# Crystals that contain tin: volume per atom, density and formation energy

This entry covers 17 crystals that contain tin. Their volume per atom, density and formation energy were calculated with PBE, using the unnamed code. The mean atomic mass needs no calculation. The formula fixes it.

| crystal | structure | volume per atom (Å³) | density (g/cm³) | formation energy (eV/atom) | mean atomic mass (u) |
|---|---|---|---|---|---|
| K2SnPbCl6 | P4/mmm | 35.9 | 2.850 | -1.428 | 62 |
| Cs2RbSn3I9 | P-3m1 | 49.4 | 4.141 | -1.056 | 123 |
| SiSn3Se7S | P1 | 32.4 | 4.143 | -0.346 | 81 |
| SiSn | Cm | 27.8 | 4.385 | 0.176 | 73 |
| Mg2SiGeSn2O10 | Cm | 11.9 | 4.767 | -1.972 | 34 |
| Cd2Sn2AsP3 | Cm | 27.1 | 4.825 | -0.098 | 79 |
| Ge2SnTe2S | Cm | 27.7 | 5.516 | -0.188 | 92 |
| SnSiO4 | Cmmm | 10.2 | 5.719 | -1.966 | 35 |
| Ge2SnN4 | Cc | 12.9 | 5.901 | 0.211 | 46 |
| HgSiSnO | R3m | 24.0 | 6.284 | -0.144 | 91 |
| CdSn3Te4 | Pm-3m | 31.8 | 6.396 | -0.287 | 122 |
| GeSn2N4 | R3m | 12.5 | 6.927 | 0.275 | 52 |
| SnPbSe2 | R-3m | 28.9 | 6.942 | -0.499 | 121 |
| TaAlSn2O6 | P4/mmm | 12.3 | 7.292 | -2.105 | 54 |
| Cd2Ni3Sn2 | C2/m | 18.2 | 8.342 | -0.066 | 91 |
| HfSnO4 | I4_1/a | 11.7 | 8.562 | -2.455 | 60 |
| Ni2CuSn | Heusler | 13.4 | 9.252 | -0.124 | 75 |

Cs2RbSn3I9 has the largest volume per atom in the table, at 49.4 Å³. SnSiO4 has the smallest, at 10.2 Å³. Sorting by mean atomic mass roughly sorts by volume per atom in the same direction. The match is not exact. HgSiSnO and K2SnPbCl6 do not fit the tendency. The mean atomic mass is 91 u for HgSiSnO and 62 u for K2SnPbCl6. The volume per atom is 24.0 Å³ for HgSiSnO and 35.9 Å³ for K2SnPbCl6, so the volume per atom of HgSiSnO is smaller. Likewise, Cd2Ni3Sn2 has a higher mean atomic mass than SiSn, at 91 u compared with 73 u. Its volume per atom of 18.2 Å³ is nevertheless smaller than the 27.8 Å³ of SiSn. Split the table into the 5 crystals that contain oxygen and the rest. The mean volume per atom is 14.0 Å³ for the first group and 26.5 Å³ for the second. Cs2RbSn3I9 and SnPbSe2 have nearly the same mean atomic mass, at 123 u and 121 u. Their volume per atom differs clearly, at 49.4 Å³ and 28.9 Å³. Calculations of this kind do not show whether all of these crystals can be made. Some exist only on paper.